For 10 crystals of space group Fm-3m that contain niobium, the lattice parameter a and Grüneisen parameter were obtained from PET-OMAD-S calculations carried out with UPET, and the results are collected in the following table.

```
crystal	a (Å)	Grüneisen parameter at 300 K
NbVIr6	7.6776	2.681
TaNbIr6	7.7658	2.099
Ta3Nb	6.5601	1.784
Ba2NbAlO6	7.9482	1.710
Ba2TiNbO6	8.0591	1.693
Nb3W	6.4802	1.659
Nb3V	6.4084	1.644
TaNb3	6.5526	1.638
Nb3Mo	6.4628	1.551
NbMo3	6.3210	1.518
```

A larger lattice parameter a is usually accompanied by a larger Grüneisen parameter in this table. An exception is Ba2TiNbO6 compared with NbVIr6. Its lattice parameter a is larger: 8.0591 Å versus 7.6776 Å. Its Grüneisen parameter is smaller: 1.693 versus 2.681. The Grüneisen parameter is largest for NbVIr6, with 2.681, and smallest for NbMo3, with 1.518.